Table of outward shift of the neighbours, maximum shift of a host atom and defect formation energy for lanthanum vacancies in crystals that contain oxygen

Outward shift of the neighbours, maximum shift of a host atom and defect formation energy were calculated for 9 lanthanum vacancies in crystals that contain oxygen with MACE-MPA-0+D3(BJ) in MACE and are collected below.

| crystal | crystal structure | defect | mean outward shift of neighbours (Å) | max. shift of a host atom (Å) | defect formation energy (eV) |
|---|---|---|---|---|---|
| LaYAl2O6 | R32 | La vacancy, cell of 39 atoms | 0.09 | 0.1 | 12.746 |
| LaAlO3 | I4/mcm | La vacancy, cell of 39 atoms | 0.09 | 0.3 | 12.198 |
| LaTaO4 | Cmc2_1 | La vacancy, cell of 23 atoms | 0.10 | 1.0 | 12.272 |
| LaYO3 | P3m1 | La vacancy, cell of 29 atoms | 0.29 | 0.8 | 11.953 |
| La4Se3O4 | Amm2 | La vacancy (site 2 of 3), cell of 32 atoms | 0.30 | 0.5 | 9.136 |
| LaCeO3 | P3m1 | La vacancy, cell of 29 atoms | 0.31 | 0.6 | 3.793 |
| La2SeO2 | C2/m | La vacancy, +1% biaxial strain in the (10-10) plane, cell of 29 atoms | 0.34 | 0.4 | 9.120 |
| La2SnPbO6 | R-3 | La vacancy, cell of 29 atoms | 0.36 | 0.6 | 8.747 |
| La2SO2 | P-3m1 | La vacancy, cell of 29 atoms | 0.40 | 0.4 | 9.545 |

Of all entries, the La vacancy in LaYAl2O6 has the highest defect formation energy and the La vacancy in LaCeO3 the lowest (12.746 eV and 3.793 eV). Crystals with a larger outward shift of the neighbours mostly have a lower defect formation energy. The La vacancy in La2SO2 vs the La vacancy in LaCeO3: the outward shift of the neighbours of the La vacancy in La2SO2 is larger (0.40 Å vs 0.31 Å), its defect formation energy higher (9.545 eV vs 3.793 eV). Contrary to the trend.